Results for crystals that contain tantalum: net spin moments per atom

Calculations with HSE06 in the unnamed code gave the net spin moments per atom of the 10 crystals that contain tantalum listed here. Before these calculations, the structures had been relaxed with PBEsol. The mean atomic mass required no calculation. It was determined from the formula of each crystal.

```
crystal                 mean atomic mass (u)  net moment per atom (μB)
Ta5Cr2WN8 (C2/m)                        81.5                       0.2
Ta2FeRuPb4O12 (I4/mmm)                  77.0                       0.3
Ta2NbCrN4 (P3m1)                        70.4                       0.4
DyTaO4 (P2/c)                           67.9                       0.8
Ba2TaRuO6 (P4/mmm)                      65.3                       0.1
Ta5Cr5N12 (P321)                        60.6                       0.5
Ta2NiO6 (P-1)                           57.4                       0.2
Ta2NbMnO8 (Imm2)                        53.1                       0.3
HfTi2TaO8 (Cmm2)                        48.6                       0.1
TaGaCu4O8 (I-4m2)                       45.2                       0.3
```

Comparing mean atomic mass with net spin moment per atom for these crystals gave no clear tendency in either direction.